### Crystals that contain aluminium compared by minimum direct gaps

The minimum direct gaps listed here for 10 crystals that contain aluminium are calculated values (PBE, Elk 10.4.9). The calculations use structures relaxed previously with PBEsol. The mean atomic mass follows directly from each formula and is not an output of the calculations.

| crystal | structure | mean atomic mass (u) | minimum direct gap (eV) |
|---|---|---|---|
| AlIn2Sb3 | I-4m2 | 103.65 | 0.24 |
| AlInSbP | P-4m2 | 73.63 | 0.22 |
| AlIn2SbP2 | Imm2 | 73.39 | 0.36 |
| Al2SbP | P-4m2 | 51.67 | 0.64 |
| AlAs | zinc blende | 50.95 | 1.95 |
| Al4As3P | P3m1 | 45.46 | 1.79 |
| YAlO3 | R-3c | 32.78 | 5.17 |
| GaAlN2 | P3m1 | 31.18 | 2.90 |
| YAl3N4 | Pm-3m | 28.23 | 1.51 |
| ScAl3N4 | Pm-3m | 22.74 | 2.07 |

No crystal in the table exceeds YAlO3 in minimum direct gap (5.17 eV), and none falls below AlInSbP (0.22 eV). On the whole, the mean atomic mass is lower for crystals whose minimum direct gap is larger. The tendency fails for AlAs compared with YAl3N4. Its minimum direct gap is larger (1.95 eV against 1.51 eV), but its mean atomic mass is higher (50.95 u against 28.23 u).